**Electron affinity, minimum direct gap and ionisation energy for a set of single layers**

Calculated with r2SCAN+rVV10 in VASP 6.6.1, the electron affinity, minimum direct gap and ionisation energy of 10 single layers are collected in the table below. Before these calculations, all structures were relaxed using r2SCAN.

```
crystal     electron affinity (eV)  minimum direct gap (eV)  ionisation energy (eV)
CdMoTeO6                       4.8                     3.67                   8.340
PbI2                           3.8                     3.25                   6.702
ScTeCl                         4.9                     2.41                   7.257
SnAsSe                         4.0                     2.06                   6.082
W2SeS3                         3.9                     1.85                   5.777
Mo2SeS3                        4.3                     1.71                   5.974
Zr2SeS3                        5.3                     1.27                   6.482
Hf3Te2Se3S                     4.8                     0.52                   5.149
Hf2TiSe6                       5.4                     0.38                   5.744
Hf4Te5Se3                      4.8                     0.21                   4.928
```

At the top of the minimum direct gap range sits CdMoTeO6 with 3.67 eV. At the bottom is Hf4Te5Se3 with 0.21 eV. Crystals with a larger minimum direct gap mostly have a higher ionisation energy as well, though not in every case. One exception: W2SeS3 has the larger minimum direct gap (1.85 eV against 1.27 eV for Zr2SeS3), yet its ionisation energy (5.777 eV) is lower than that of Zr2SeS3 (6.482 eV). The 7 crystals that contain selenium have a mean minimum direct gap of 1.14 eV. The others average 3.11 eV.